Calculated values: band gap and electron affinity of films that contain barium

The following 11 films that contain barium are shown with band gap and electron affinity. The calculations used HSE06@PBE and were run in GPAW 26.7.0. The geometries come from an earlier relaxation with PBE.

```
crystal         crystal structure    film  band gap (eV)  electron affinity (eV)
BaAg2SnS4(001)               I222  12.5 Å            1.9                    3.84
BaAg2S2(10-11)              P-3m1  13.5 Å            1.9                    3.67
BaSeS(010)                     Cc   9.8 Å            2.2                    2.79
BaZnPF(100)                P4/nmm   8.3 Å            2.0                    2.34
BaLiBi(10-10)               P-62m  14.5 Å            1.0                    1.97
BaS(001)                rock salt  16.1 Å            3.0                    1.90
BaPbSeS(11-20)                R3m   4.5 Å            3.1                    1.74
BaClF(100)                 P4/nmm   8.9 Å            6.4                    1.04
BaCaF4(11-20)                R-3m   4.2 Å            7.7                    0.93
BaSrF4(100)                Pmn2_1   8.0 Å            7.9                    0.90
BaF2(010)                    Pnma   8.2 Å            7.8                    0.86
```

Where the electron affinity is larger, the band gap is mostly smaller. An exception is BaSeS(010). It has a larger electron affinity than BaLiBi(10-10) (2.79 eV and 1.97 eV), yet a larger band gap (2.2 eV and 1.0 eV). Of these crystals, BaAg2SnS4(001) has the largest electron affinity, at 3.84 eV. BaF2(010) has the smallest electron affinity, at 0.86 eV. The mean electron affinity is 2.79 eV for the 5 crystals that contain sulfur and 1.34 eV for the rest.